This table gathers 8 films with (100) faces that contain bismuth and gives the surface energy, minimum direct gap and mean nearest-neighbour distance of each, as PBEsol predicts them in VASP 6.6.1.

\begin{tabular}{lrrrrr}
\hline
crystal & crystal structure & film & surface energy (J/m²) & minimum direct gap (eV) & mean nearest-neighbour distance (Å) \\
\hline
BiPO4(100) & Cmcm & 10.5 Å & 0.444 & 3.3 & 1.684 \\
Bi2O3(100) & P2\_1/c & 10.8 Å & 0.554 & 2.6 & 2.166 \\
Bi2SeO2(100) & I4/mmm & 7.7 Å & 0.583 & 1.6 & 2.311 \\
LaBiSe2O(100) & P4/nmm & 4.1 Å & 0.409 & 1.0 & 2.486 \\
Ca4Bi2O(100) & I4/mmm & 9.4 Å & 0.860 & 0.2 & 2.672 \\
BiSbSe3(100) & Pnma & 5.8 Å & 0.124 & 1.2 & 2.687 \\
BaSrBi(100) & Imm2 & 5.1 Å & 0.349 & 0.3 & 3.392 \\
K5Sr2Bi3(100) & I4/mmm & 5.7 Å & 0.267 & 0.4 & 3.446 \\
\hline
\end{tabular}

No crystal here has a mean nearest-neighbour distance above that of K5Sr2Bi3(100), 3.446 Å, and none falls below that of BiPO4(100), 1.684 Å. Sort the crystals by mean nearest-neighbour distance, and their minimum direct gaps mostly run the other way. Compare K5Sr2Bi3(100) with Ca4Bi2O(100). The mean nearest-neighbour distance is larger for K5Sr2Bi3(100), 3.446 Å against 2.672 Å, and still the minimum direct gap of K5Sr2Bi3(100) is larger: 0.4 eV against 0.2 eV.